Crystals of space group C2: computed Young's modulus, mean nearest-neighbour distance, longitudinal speed of sound and effective electron mass

The table below lists the Young's modulus, mean nearest-neighbour distance, longitudinal speed of sound and effective electron mass of 10 crystals of space group C2, calculated with PBEsol in the unnamed code.

```
crystal,Young's modulus (GPa),mean nearest-neighbour distance (Å),longitudinal speed of sound (km/s),electron mass (mₑ)
Nb2Ag2N3F3,57.8,2.03,4.6,1.694
ZnAg2SiSe2S2,54.6,2.29,4.3,0.138
Ga2Cu2Se3S,85.2,2.32,4.7,0.052
CaMg5N4,159.0,2.11,8.2,0.167
Cd2Si2AsP3,98.6,2.34,5.5,0.336
Al2GaAg3Se6,49.1,2.46,4.0,0.071
ZnCd2Te3,44.8,2.70,3.4,0.063
YAlSi2O7,189.3,1.70,8.1,0.483
Na2Al2SeS3,30.2,2.40,4.4,0.264
Mg2Si2As3P,73.8,2.37,5.6,0.343
```

Where a crystal has a larger mean nearest-neighbour distance than another, its Young's modulus is in most cases lower. A counterexample is given by Cd2Si2AsP3 and Nb2Ag2N3F3. Although Cd2Si2AsP3 has the larger mean nearest-neighbour distance (2.34 Å against 2.03 Å), a higher Young's modulus is obtained for it (98.6 GPa against 57.8 GPa). Likewise, for Mg2Si2As3P and ZnAg2SiSe2S2 the mean nearest-neighbour distance is larger for Mg2Si2As3P (2.37 Å against 2.29 Å), while the Young's modulus of Mg2Si2As3P is higher (73.8 GPa against 54.6 GPa).